Here 13 films that contain mercury are set out with their band gap and surface energy. None of these figures is measured: each was computed with LDA in GPAW 26.7.0.

| crystal | crystal structure | film | band gap (eV) | surface energy (J/m²) |
|---|---|---|---|---|
| Hg2AsI(11-20) | R3m | 8.9 Å | 1.170 | 0.2 |
| Hg2TeS(11-20) | R3m | 4.3 Å | 1.237 | 0.2 |
| ZnHgTeSe(11-20) | R3m | 8.5 Å | 1.099 | 0.2 |
| Hg3TeS2(11-20) | P3m1 | 8.5 Å | 0.647 | 0.2 |
| Hg2TeSe(11-20) | P3m1 | 6.6 Å | 1.024 | 0.2 |
| CdHgTeSe(11-20) | P3m1 | 8.8 Å | 0.991 | 0.3 |
| CdHgTeS(11-20) | P3m1 | 6.5 Å | 1.352 | 0.3 |
| ZnHg4Te5(100) | Imm2 | 6.7 Å | 0.914 | 0.3 |
| CdHgSeS(11-20) | R3m | 4.2 Å | 1.489 | 0.3 |
| ZnCdHgS3(010) | Imm2 | 7.9 Å | 1.226 | 0.5 |
| MgHgS2(11-20) | R3m | 8.1 Å | 1.688 | 0.5 |
| Ag2HgSiTe4(100) | I-42m | 9.3 Å | 0.411 | 0.5 |
| Ag3Hg(111) | Cu3Au type | 7.1 Å | 0.000 | 0.9 |

The band gap is largest for MgHgS2(11-20) (1.688 eV) and smallest for Ag3Hg(111) (0.000 eV). The surface energy does not follow the band gap in any obvious way here. Averaged over the 6 crystals that contain sulfur, the band gap comes to 1.273 eV, compared with 0.801 eV for the rest.